The table below lists the defect formation energy and maximum gap near the Fermi level of 8 lithium vacancies in crystals that contain oxygen, all calculated with PBEsol in SIESTA.

```
crystal       crystal structure                                                                 defect  defect formation energy (eV)  max. gap near the Fermi level (eV)
LiO                       P-62m                             Li vacancy (site 1 of 2), cell of 35 atoms                          3.43                                1.92
Li4Cd2SiGeO8                 Pm                             Li vacancy (site 1 of 2), cell of 31 atoms                          5.55                                2.61
LiNbO3                      R-3                                           Li vacancy, cell of 39 atoms                          5.73                                3.82
Li2O                       R-3m  Li vacancy, +1.6% biaxial strain in the (111) plane, cell of 23 atoms                          0.83                                4.98
Li2TaNbO6                    R3                             Li vacancy (site 2 of 2), cell of 39 atoms                          5.23                                3.27
Li7SbO6                      R3                             Li vacancy (site 3 of 3), cell of 27 atoms                          4.02                                3.53
Li3CrO4                  Pmn2_1                             Li vacancy (site 2 of 2), cell of 31 atoms                          2.61                                2.72
LiTaO3                      R3c                                           Li vacancy, cell of 39 atoms                          5.20                                3.41
```

The largest maximum gap near the Fermi level in the table belongs to the Li vacancy in Li2O (4.98 eV), and the smallest to the Li vacancy in LiO (1.92 eV). Within this table, the maximum gap near the Fermi level and the defect formation energy show no clear relation to each other.

The defect energies are for neutral defects, with atoms exchanged with the pure elements.